# Band gaps across crystals of space group I-4m2

I ran revTPSS calculations in VASP 6.6.1 on 8 crystals of space group I-4m2, and the table below collects their band gaps. The crystal structures were relaxed beforehand with PBE. Unlike the other columns, the mean atomic mass follows from the formula alone.

| crystal | mean atomic mass (u) | band gap (eV) |
|---|---|---|
| SiGeO4 | 27.5 | 3.289 |
| VGaO4 | 30.8 | 0.518 |
| Al3As2N | 40.8 | 0.286 |
| GeSnO4 | 42.6 | 1.165 |
| WGeO4 | 53.4 | 0.000 |
| Ga5As3P2 | 63.5 | 0.831 |
| SrNiCuAs2 | 71.9 | 0.000 |
| Hf4C2N | 107.4 | 0.000 |

- The crystals that contain germanium, 3 in number, average 1.485 eV in band gap, while the rest average 0.327 eV.
- Crystals with a larger band gap mostly have a lower mean atomic mass, though not in every case.
- Compare GeSnO4 with VGaO4: GeSnO4 has the larger band gap (1.165 eV versus 0.518 eV), but a mean atomic mass (42.6 u) that is higher than that of VGaO4 (30.8 u).
- The tendency also fails for Ga5As3P2 and Al3As2N. I get 0.831 eV and 0.286 eV for the band gap, so Ga5As3P2 has the larger band gap, but I get 63.5 u and 40.8 u for the mean atomic mass, so its mean atomic mass is higher.